Calculations with LDA in GPAW provide the net spin moment per atom, formation energy and volume per atom of the 21 crystals that contain iron shown in the table below. Of the quantities listed, only the mean atomic mass is independent of the calculations, since it is fixed by the formula.

| crystal | net moment per atom (μB) | mean atomic mass (u) | formation energy (eV/atom) | volume per atom (Å³) |
|---|---|---|---|---|
| Cs2TlFeF6 (Fm-3m) | 0.50 | 64.00 | -2.52 | 18.0 |
| Ga4Fe2WMoGe4 (I-42m) | 0.35 | 80.07 | -0.03 | 15.2 |
| FeW3 (R-3m) | 0.49 | 151.84 | 0.14 | 14.3 |
| FePd3Pt4 (P-4m2) | 0.57 | 144.43 | -0.08 | 14.1 |
| FePt (CsCl type) | 1.64 | 125.46 | 0.06 | 13.2 |
| FePd (CsCl type) | 1.65 | 81.13 | 0.17 | 13.0 |
| Ti2MnAl2FePd2 (P-4m2) | 0.03 | 59.17 | -0.58 | 13.0 |
| Ba2TaFeO6 (P4/mmm) | 0.33 | 60.74 | -2.91 | 12.6 |
| FeNi4PdPt2 (Pmmm) | 0.75 | 98.40 | -0.08 | 11.9 |
| La2ScFeO6 (P4/mmm) | 0.22 | 47.46 | -3.21 | 11.6 |
| Ba2FeCoO6 (Fm-3m) | 0.60 | 48.54 | -2.11 | 11.4 |
| FeCu3 (Cu3Au type) | 0.63 | 61.62 | 0.25 | 11.1 |
| ZnFeO2 (P-6m2) | 1.00 | 38.31 | -1.22 | 10.9 |
| Fe3Cu (Cu3Au type) | 1.32 | 57.77 | 0.12 | 10.4 |
| Fe3RhN (Pm-3m) | 1.24 | 56.89 | -0.19 | 10.2 |
| FeNi4 (Immm) | 0.97 | 58.12 | -0.03 | 10.2 |
| VBeFe2 (Heusler) | 0.16 | 42.91 | -0.35 | 9.7 |
| AlFe3H (Pm-3m) | 1.12 | 39.11 | -0.25 | 9.3 |
| FeO (rock salt) | 1.94 | 35.92 | -0.98 | 9.2 |
| VFeO4 (Cmmm) | 0.24 | 28.46 | -2.17 | 8.9 |
| Fe2O3 (R-3c) | 0.40 | 31.94 | -1.58 | 8.2 |

In general, the volume per atom increases with the mean atomic mass, although the correspondence is not strict. FePt departs from this trend. Its mean atomic mass is higher than that of Cs2TlFeF6 (125.46 u against 64.00 u), yet its volume per atom is smaller (13.2 Å³ against 18.0 Å³).

Another such case is that of FeNi4 and La2ScFeO6. The mean atomic mass of FeNi4, 58.12 u, is higher than that of La2ScFeO6, 47.46 u, whereas the volume per atom of FeNi4 (10.2 Å³) is smaller than that of La2ScFeO6 (11.6 Å³). At the extremes of the table are Cs2TlFeF6, whose volume per atom of 18.0 Å³ is the largest volume per atom listed, and Fe2O3, whose volume per atom of 8.2 Å³ is the smallest volume per atom.